## A computational survey of densities of states near the Fermi level in crystals that contain lanthanum

Calculated values of the densities of states near the Fermi level are presented for 8 crystals that contain lanthanum. The calculations were carried out with VASP 6.6.1 at the r2SCAN level. The calculations employ structures relaxed in advance with PBEsol. The column for mean atomic mass is taken from the formula and is not a result of the calculations.

```
crystal             DOS within 0.2 eV of the Fermi level (states/eV per atom)  mean atomic mass (u)
LaIn3Si2 (P6/mmm)                                                       0.538                    90
La2AlRuO6 (P4/mmm)                                                      0.165                    50
LaYTi2S6 (Fm-3m)                                                        0.407                    52
NaLaRu2O6 (P4/mmm)                                                      0.274                    46
LaNi2Ge2 (I4/mmm)                                                       0.724                    80
LiLaAg2 (P4/mmm)                                                        0.606                    90
LiLaAg4Ge4 (P4mm)                                                       0.392                    87
LaAl2Ge2 (P-3m1)                                                        0.344                    68
```

Values of the density of states near the Fermi level range from 0.165 states/eV per atom for La2AlRuO6 to 0.724 states/eV per atom for LaNi2Ge2. On the whole, the data show a positive tendency, with a higher mean atomic mass mostly found alongside a higher density of states near the Fermi level. One exception is LaNi2Ge2 relative to LaIn3Si2. The density of states near the Fermi level is 0.724 states/eV per atom for LaNi2Ge2 and 0.538 states/eV per atom for LaIn3Si2, but the mean atomic mass of LaNi2Ge2, 80 u, is lower than the 90 u of LaIn3Si2.